**Computed values of density of states near the Fermi level, lattice parameter c, lattice parameter b and minimum optical phonon frequency for crystals of space group Pmma**

The following values of density of states near the Fermi level, lattice parameter c, lattice parameter b and minimum optical phonon frequency were obtained from HSE06 calculations in the unnamed plane-wave code for 10 crystals of space group Pmma.

| crystal | DOS within 0.2 eV of the Fermi level (states/eV per atom) | c (Å) | b (Å) | min. optical phonon at Γ (cm⁻¹) |
|---|---|---|---|---|
| RuMo | 0.85 | 4.70 | 2.808 | −62.4 |
| TiPd | 0.78 | 4.87 | 2.762 | 81.8 |
| VPt | 0.75 | 4.77 | 2.660 | −42.6 |
| CoMo | 0.64 | 4.55 | 2.585 | 47.5 |
| NiMo | 0.61 | 4.66 | 2.586 | 52.3 |
| NiW | 0.56 | 4.66 | 2.617 | 40.4 |
| TiIr | 0.42 | 4.72 | 2.907 | 85.9 |
| PtMo | 0.40 | 4.94 | 2.712 | 99.8 |
| TaMoN2 | 0.35 | 5.04 | 2.924 | 144.6 |
| ZrTaN2 | 0.29 | 5.30 | 3.052 | 100.7 |

The minimum optical phonon frequency broadly runs against the density of states near the Fermi level: where the density of states near the Fermi level is higher, the minimum optical phonon frequency is mostly lower. An exception is found in TiPd and NiW: although the density of states near the Fermi level of TiPd is higher (0.78 states/eV per atom against 0.56 states/eV per atom), its minimum optical phonon frequency is higher than that of NiW (81.8 cm⁻¹ against 40.4 cm⁻¹). Of all crystals listed, RuMo has the highest density of states near the Fermi level (0.85 states/eV per atom), while ZrTaN2 has the lowest (0.29 states/eV per atom).

The table reports phonon frequencies, with imaginary frequencies written as negative values. An imaginary frequency signifies that this form of the structure is not stable.